Below are the volume per atom and density of 9 crystals that contain silicon. All values come from calculations with r2SCAN+rVV10 in VASP.

<table>
<tr><th>crystal</th><th>structure</th><th>volume per atom (Å³)</th><th>density (g/cm³)</th></tr>
<tr><td>SiC3</td><td>P-6m2</td><td>12.42</td><td>2.1</td></tr>
<tr><td>SiGe</td><td>P-3m1</td><td>21.28</td><td>3.9</td></tr>
<tr><td>Ti3VSi4</td><td>Pmmm</td><td>13.93</td><td>4.6</td></tr>
<tr><td>Si2GeSn2</td><td>Imm2</td><td>25.96</td><td>4.7</td></tr>
<tr><td>TiSiGe</td><td>P2</td><td>14.85</td><td>5.5</td></tr>
<tr><td>SiSn8C</td><td>Imm2</td><td>29.02</td><td>5.7</td></tr>
<tr><td>SiGe3O8</td><td>Immm</td><td>8.97</td><td>5.8</td></tr>
<tr><td>Ti3NbSi2Ge2</td><td>Pmmm</td><td>15.56</td><td>5.8</td></tr>
<tr><td>ZrTaSi2</td><td>P4/mmm</td><td>18.03</td><td>7.6</td></tr>
</table>

In this table, the density and the volume per atom show no clear relation to each other. In every case the density equals the mean atomic mass over the volume per atom. The factor 1.6605 turns u per Å³ into g/cm³.

The density of SiSn8C (5.7 g/cm³) is close to that of SiGe3O8 (5.8 g/cm³). Their volume per atom, however, differs clearly, at 29.02 Å³ against 8.97 Å³. With 7.6 g/cm³, the density of ZrTaSi2 is the highest in the table. The density of SiC3, 2.1 g/cm³, is the lowest.